Calculated values of formation energy, density and volume per atom for 11 crystals of two elements follow. Method: r2SCAN. Program: unnamed code.

| crystal | structure | formation energy (eV/atom) | density (g/cm³) | volume per atom (Å³) |
|---|---|---|---|---|
| TiB2 | I4_1/amd | -1.099 | 4.55 | 8.45 |
| TiO2 | fluorite | -3.048 | 4.82 | 9.18 |
| VS | NiAs type | -1.029 | 5.21 | 13.24 |
| AlIn | R-3m | 0.216 | 5.52 | 21.32 |
| CrP | NiAs type | -0.410 | 5.67 | 12.15 |
| ZrGa2 | Cmcm | -0.491 | 6.97 | 18.32 |
| NiMo2 | fluorite | 0.726 | 8.90 | 15.58 |
| WP2 | Cmc2_1 | -0.407 | 9.20 | 14.78 |
| TlAs | CsCl type | 0.362 | 9.52 | 24.36 |
| Zn5Au | P-62m | -0.116 | 9.99 | 14.51 |
| W3Mo2 | Fmmm | 0.004 | 15.62 | 15.80 |

As a rule, the formation energy is higher where the volume per atom is larger. ZrGa2 is an exception: its volume per atom is larger than that of Zn5Au (18.32 Å³ against 14.51 Å³), yet its formation energy is lower (-0.491 eV/atom against -0.116 eV/atom). NiMo2 has the highest formation energy in the table (0.726 eV/atom), TiO2 the lowest formation energy (-3.048 eV/atom).